WC calculations with SIESTA were performed for 8 crystals of space group I-4m2, and the resulting volume per atom, maximum zone-centre phonon frequency without LO shift and minimum optical phonon frequency are given in the table.

| crystal | volume per atom (Å³) | max. phonon at Γ, no LO shift (cm⁻¹) | min. optical phonon at Γ (cm⁻¹) |
|---|---|---|---|
| Sc2AgAsSe2 | 27.051 | 275 | 12.2 |
| Hg3TeS2 | 28.578 | 262 | 22.2 |
| Cd2HgTe3 | 33.934 | 161 | 22.8 |
| In2AgAsSe2 | 28.280 | 222 | 27.9 |
| Al2AgAsSe2 | 24.234 | 399 | 37.0 |
| Zn3TeS2 | 22.415 | 313 | 51.6 |
| MgZn2Se3 | 24.160 | 328 | 53.6 |
| SrGaCuP2 | 18.844 | 305 | 72.8 |

The volumes per atom range from 18.844 Å³ for SrGaCuP2 to 33.934 Å³ for Cd2HgTe3. As a general tendency, crystals whose minimum optical phonon frequency is higher have a smaller volume per atom. An exception is provided by Cd2HgTe3 and Sc2AgAsSe2: Cd2HgTe3 has the higher minimum optical phonon frequency (22.8 cm⁻¹ against 12.2 cm⁻¹), yet its volume per atom is larger (33.934 Å³ against 27.051 Å³).